Crystals that contain strontium: density of states near the Fermi level and maximum atomic spin moment

Below are the density of states near the Fermi level and maximum atomic spin moment of 8 crystals that contain strontium. The calculations used PBEsol as implemented in VASP.

| crystal | structure | DOS within 0.2 eV of the Fermi level (states/eV per atom) | max. spin moment of an atom (μB) |
|---|---|---|---|
| Sr2CuWO6 | Fm-3m | 0.2 | 0.633 |
| Sr2VSbO6 | P4/mmm | 0.2 | 1.398 |
| SrCrInO4 | I4mm | 0.3 | 2.459 |
| SrFe2SnO6 | Fm-3m | 0.4 | 2.621 |
| Sr2ZrCrO6 | P4/mmm | 0.4 | 1.844 |
| SrRu2PbO6 | Fm-3m | 0.5 | 1.131 |
| SrRu2PbO6 | Imm2 | 0.6 | 1.074 |
| Sr2CoAg | P4/mmm | 1.2 | 1.176 |

The maximum atomic spin moment is largest for SrFe2SnO6, at 2.621 μB, and smallest for Sr2CuWO6, at 0.633 μB. Sorting the rows by maximum atomic spin moment leaves the density of states near the Fermi level without any recognisable pattern.